Volume per atom and density for crystals of space group Immm

This table holds calculated volume per atom and density for 12 crystals of space group Immm. The method was SevenNet-0, and the program was SevenNet. The mean atomic mass was not computed in these runs. It is set by the composition.

\begin{tabular}{lrrr}
\hline
crystal & mean atomic mass (u) & volume per atom (Å³) & density (g/cm³) \\
\hline
Mn5In6Co & 85.2 & 19.46 & 7.270 \\
Rb2MoAsP & 74.6 & 27.04 & 4.578 \\
NiCu2 & 61.9 & 11.39 & 9.029 \\
Hf3SiO8 & 57.6 & 11.51 & 8.316 \\
Hf2GeSnO8 & 56.4 & 11.92 & 7.850 \\
HfTi2C3 & 51.7 & 11.07 & 7.757 \\
GeSn3O8 & 46.4 & 11.88 & 6.485 \\
TiNb2C3 & 45.0 & 11.03 & 6.768 \\
ScHfB4 & 44.4 & 9.99 & 7.389 \\
SiGe3O8 & 31.2 & 9.30 & 5.564 \\
Sc3NiC4 & 30.2 & 11.20 & 4.479 \\
Mg4CdO5 & 29.0 & 10.53 & 4.566 \\
\hline
\end{tabular}

Of all entries, Rb2MoAsP shows the largest volume per atom, 27.04 Å³. At the other end is SiGe3O8, with 9.30 Å³. In most cases, where the volume per atom is larger, the mean atomic mass is higher. Hf2GeSnO8 goes against this. Its volume per atom is larger than that of NiCu2 (11.92 Å³ against 11.39 Å³). Yet its mean atomic mass is lower (56.4 u against 61.9 u).